A computational survey of maximum atomic spin moment and maximum gap near the Fermi level in point defects in crystals that contain silicon

Using r2SCAN within Quantum ESPRESSO 7.5, we calculated the maximum atomic spin moment and maximum gap near the Fermi level of 9 point defects in crystals that contain silicon. The results are collected in the table. Prior to these calculations, all structures had been relaxed using PBE.

```
crystal    crystal structure                      defect  max. spin moment of an atom (μB)  max. gap near the Fermi level (eV)
TiSiC2                  P3m1  Ta-doped, cell of 32 atoms                             0.102                                0.93
TiSiO4                I4_1md                       25% V                             0.847                                1.17
Hf3Si3N8                  R3   C-doped, cell of 28 atoms                             0.369                                1.26
La3AgSiS7               P6_3                     7.14% P                             0.264                                1.70
ZrHfSi2O8              I-4m2                     12.5% N                             0.558                                2.48
MgSiO3                  C2/m  Ag-doped, cell of 30 atoms                             0.390                                2.73
ScTaSi2O8              I-4m2                      25% Al                             0.153                                3.41
SiCO4                 C222_1                     12.5% N                             0.449                                4.12
Si3N4                  I-43d  Al-doped, cell of 28 atoms                             0.069                                4.46
```

No consistent trend connects the maximum atomic spin moment with the maximum gap near the Fermi level in the present data. Of all entries, Al-doped Si3N4 shows the largest maximum gap near the Fermi level, 4.46 eV, whereas the maximum gap near the Fermi level of Ta-doped TiSiC2, 0.93 eV, is the smallest.